**Results for crystals of space group P4/mbm: formation energy, lattice parameter a and density of states near the Fermi level**

The table below lists the formation energy, lattice parameter a and density of states near the Fermi level of 8 crystals of space group P4/mbm, calculated with r2SCAN+rVV10 in VASP.

| crystal | formation energy (eV/atom) | a (Å) | DOS within 0.2 eV of the Fermi level (states/eV per atom) |
|---|---|---|---|
| TiTa2Si2 | -0.737 | 6.620 | 0.2 |
| TiNb2Si2 | -0.829 | 6.669 | 0.2 |
| Mo3B2 | -0.407 | 6.008 | 0.5 |
| Al2Mo3 | 0.001 | 6.727 | 0.7 |
| Mo3C2 | 0.226 | 6.100 | 0.6 |
| Lu2Pd2Pb | -0.872 | 7.700 | 0.5 |
| Zr2TiSi2 | -0.912 | 6.854 | 0.9 |
| Lu2Pd2Sn | -0.968 | 7.568 | 0.5 |

A higher formation energy mostly goes together with a smaller lattice parameter a in this table. One departure from the trend concerns Al2Mo3 and TiTa2Si2. With a formation energy of 0.001 eV/atom, Al2Mo3 lies above TiTa2Si2 at -0.737 eV/atom, but its lattice parameter a, 6.727 Å, is larger than that of TiTa2Si2, 6.620 Å. For the 3 crystals that contain molybdenum, the lattice parameter a averages 6.278 Å. The corresponding figure for the other crystals is 7.082 Å.